**Crystals of two elements and their mean nearest-neighbour distance and effective electron mass**

For this table we took 7 crystals of two elements and ran SG4 calculations in VASP 6.6.1 to get their mean nearest-neighbour distance and effective electron mass. We did not compute the mean atomic mass. We just read it off the chemical formula.

| crystal | structure | mean atomic mass (u) | mean nearest-neighbour distance (Å) | electron mass (mₑ) |
|---|---|---|---|---|
| ZnTe | P6_422 | 96.5 | 2.657 | 0.06 |
| ZnTe | zinc blende | 96.5 | 2.625 | 0.09 |
| AlAs | wurtzite | 51.0 | 2.451 | 0.29 |
| AlN | wurtzite | 20.5 | 1.887 | 0.29 |
| Mg2C | antifluorite | 20.2 | 2.346 | 0.25 |
| SiO2 | I-42d | 20.0 | 1.617 | 0.56 |
| Be2C | antifluorite | 10.0 | 1.865 | 0.29 |

As a tendency rather than a strict rule, the crystals with the larger effective electron masses had the smaller mean nearest-neighbour distances. One exception was AlAs against Mg2C. AlAs had the larger effective electron mass (0.29 mₑ against 0.25 mₑ), yet its mean nearest-neighbour distance was larger, 2.451 Å against 2.346 Å. Of all the crystals, SiO2 had the largest effective electron mass, 0.56 mₑ, and ZnTe (P6_422) had the smallest effective electron mass, 0.06 mₑ.